This table covers 7 sheets that contain zirconium. Their ionisation energy, electron affinity and band gap come from HSE06@PBE calculations run in GPAW. The crystal structures were relaxed beforehand with PBE+D3(BJ).

| crystal | form | ionisation energy (eV) | electron affinity (eV) | band gap (eV) |
|---|---|---|---|---|
| ZrHfS4 | 4 layers | 6.842 | 4.95 | 1.889 |
| ZrHf2Se3S3 | 2 layers | 6.211 | 4.79 | 1.421 |
| ZrS2 | single layer | 6.944 | 4.84 | 2.100 |
| ZrSnN2Cl2 | single layer | 7.860 | 5.24 | 2.623 |
| ZrSeS | single layer | 6.244 | 4.74 | 1.507 |
| ZrSn2S6 | single layer | 7.197 | 5.31 | 1.888 |
| ZrP2H2O6 | 2 layers | 7.897 | 1.50 | 6.397 |

Crystals with a larger band gap mostly have a higher ionisation energy as well. ZrHfS4 and ZrSn2S6 run against this tendency: ZrHfS4 has the larger band gap (1.889 eV against 1.888 eV), yet its ionisation energy is lower, 6.842 eV against 7.197 eV. The highest ionisation energy in the table belongs to ZrP2H2O6, at 7.897 eV, and the lowest to ZrHf2Se3S3, at 6.211 eV.